The following values of mean nearest-neighbour distance and surface energy were obtained by calculation for 16 films that contain cadmium. All calculations used Stillinger-Weber as implemented in LAMMPS.

\begin{tabular}{lrrrr}
\hline
crystal & crystal structure & film & mean nearest-neighbour distance (Å) & surface energy (J/m²) \\
\hline
CdTe(110) & zinc blende & 6.8 Å & 2.8172 & 0.551 \\
CdHg2Te3(010) & Imm2 & 6.9 Å & 2.7984 & 0.421 \\
Cd3Te2Se(010) & Imm2 & 6.9 Å & 2.6893 & 0.613 \\
CdHgSeS(11-20) & R3m & 8.5 Å & 2.5502 & 0.716 \\
Cd6TeS5(100) & C2 & 6.3 Å & 2.5493 & 0.875 \\
ZnCdTeSe(11-20) & R3m & 19.7 Å & 2.5463 & 0.748 \\
Cd3SeS2(100) & Imm2 & 8.4 Å & 2.5434 & 0.866 \\
Cd2HgSeS2(11-20) & P3m1 & 8.4 Å & 2.5424 & 0.779 \\
Cd3Hg2SeS4(100) & I-4m2 & 8.3 Å & 2.5396 & 0.780 \\
Cd4SeS3(010) & Cm & 10.6 Å & 2.5371 & 0.876 \\
Cd2HgS3(11-20) & P3m1 & 8.3 Å & 2.5279 & 0.833 \\
CdS(110) & zinc blende & 16.8 Å & 2.5266 & 0.919 \\
ZnCd2Hg2S5(010) & Cm & 8.1 Å & 2.4566 & 0.847 \\
ZnCd2S3(100) & C2 & 6.0 Å & 2.4158 & 1.002 \\
Zn2Cd3S5(010) & Cm & 7.9 Å & 2.4146 & 1.002 \\
Zn2CdSeS2(100) & I-4m2 & 9.9 Å & 2.4088 & 0.995 \\
\hline
\end{tabular}

The largest mean nearest-neighbour distance in the table is that of CdTe(110), at 2.8172 Å, and the smallest is that of Zn2CdSeS2(100), at 2.4088 Å. The data indicate that a lower surface energy is usually found alongside a larger mean nearest-neighbour distance. An exception is found in Cd6TeS5(100) and Cd3Hg2SeS4(100): the mean nearest-neighbour distance of Cd6TeS5(100) is larger (2.5493 Å against 2.5396 Å), but its surface energy of 0.875 J/m² is higher than the 0.780 J/m² of Cd3Hg2SeS4(100).